## Crystals of space group Amm2 compared by volume per atom, formation energy, density and maximum atomic spin moment

Below are 8 crystals of space group Amm2 with their volume per atom, formation energy, density and maximum atomic spin moment, all computed with PBE using SIESTA.

| crystal | volume per atom (Å³) | formation energy (eV/atom) | density (g/cm³) | max. spin moment of an atom (μB) |
|---|---|---|---|---|
| CoNi2Pd3 | 13.33 | 0.08 | 10.29 | 2.03 |
| Fe2CoPd3 | 13.75 | 0.02 | 9.86 | 2.96 |
| CoPd3Ge2 | 15.23 | −0.08 | 9.51 | 1.68 |
| Co5PdSiGe2 | 12.58 | −0.17 | 8.43 | 1.13 |
| TiAl3CoW | 14.60 | −0.22 | 7.04 | 0.59 |
| TiTaAl3Co | 15.12 | −0.31 | 6.75 | 0.88 |
| VWO5 | 12.77 | −2.27 | 5.85 | 0.83 |
| TiNbAl3Co | 15.14 | −0.34 | 5.13 | 0.94 |

The largest maximum atomic spin moment belongs to Fe2CoPd3, at 2.96 μB, and the smallest maximum atomic spin moment to TiAl3CoW, at 0.59 μB. Sorting by maximum atomic spin moment roughly sorts by formation energy as well, with higher formation energies mostly among crystals of larger maximum atomic spin moment. An exception: TiNbAl3Co has a larger maximum atomic spin moment than TiAl3CoW (0.94 μB against 0.59 μB), yet its formation energy is lower (−0.34 eV/atom against −0.22 eV/atom). Crystals that contain palladium (4 in the table) average 1.95 μB in maximum atomic spin moment, while the others average 0.81 μB.